The table below lists the density and lattice parameter a of 7 crystals with the rock-salt structure that contain phosphorus, calculated with SevenNet-0 in SevenNet.

```
crystal	density (g/cm³)	a (Å)
ScP	3.346	5.32
YP	4.347	5.68
LaP	5.102	6.05
ZrP	5.444	5.30
SnP	5.689	5.59
InP	5.721	5.53
GdP	6.659	5.73
```

The density ranges from 3.346 g/cm³ for ScP to 6.659 g/cm³ for GdP. No clear relation between the lattice parameter a and the density can be seen in this table. Along the series ScP 3.346 g/cm³, YP 4.347 g/cm³, LaP 5.102 g/cm³, in which a single element is exchanged for the one below it in its group, the density becomes larger at each step. Although the lattice parameter a is almost identical for ScP (5.32 Å) and ZrP (5.30 Å), the density is 3.346 g/cm³ for the former and 5.444 g/cm³ for the latter.